This table covers 11 crystals that contain selenium. Listed are maximum atomic spin moment and formation energy, calculated at the PBE level with Quantum ESPRESSO.

<table>
<tr><th>crystal</th><th>max. spin moment of an atom (μB)</th><th>formation energy (eV/atom)</th></tr>
<tr><td>Mn2ZnCdSe4 (Pm)</td><td>4.239</td><td>-0.523</td></tr>
<tr><td>Mn2ZnSe4 (spinel)</td><td>3.738</td><td>-0.503</td></tr>
<tr><td>FeMo6Se8 (R-3)</td><td>3.106</td><td>-0.405</td></tr>
<tr><td>Fe3Se2S (P-3m1)</td><td>2.919</td><td>-0.104</td></tr>
<tr><td>KCrSeS (R3m)</td><td>2.845</td><td>-0.886</td></tr>
<tr><td>CrAgSeS (R3m)</td><td>2.802</td><td>-0.356</td></tr>
<tr><td>Fe3Se2S (P-6m2)</td><td>2.643</td><td>-0.105</td></tr>
<tr><td>Rb4MoSe4 (P-43m)</td><td>1.189</td><td>-0.821</td></tr>
<tr><td>V4SeS7 (R3m)</td><td>0.955</td><td>-0.807</td></tr>
<tr><td>PtMoSe4 (Cmmm)</td><td>0.564</td><td>-0.133</td></tr>
<tr><td>Ti4AlCuSe8 (F-43m)</td><td>0.457</td><td>-0.984</td></tr>
</table>

In this table, maximum atomic spin moment and formation energy show no clear relation. KCrSeS and CrAgSeS have nearly the same maximum atomic spin moment, 2.845 μB and 2.802 μB, but clearly different formation energy: -0.886 eV/atom against -0.356 eV/atom.